Density and Poisson's ratio across crystals that contain scandium

The table below has 11 crystals that contain scandium in it. The columns are density and Poisson's ratio. None of it is measured. It all comes from MACE-MPA-0 runs in MACE.

```
crystal,density (g/cm³),Poisson's ratio
ScTaGa2Pt2 (Pmc2_1),12.58,0.35
ScPbO3 (cubic perovskite),7.04,0.34
ScIrSi3 (I4mm),6.58,0.37
KScHf2O6 (Amm2),6.34,0.29
ScIn3O6 (P-3m1),5.89,0.35
ScGaCu2O4 (P-3m1),5.11,0.34
Sc2GaInO6 (P-3m1),4.89,0.37
LaScO3 (P2_1/m),4.73,0.30
Sc3Zn2GaO8 (R-3m),4.61,0.31
LaScB2Se6 (R-3),4.39,0.36
KScZr2O6 (Amm2),4.08,0.38
```

In this set of crystals, the density and the Poisson's ratio don't show a clear connection.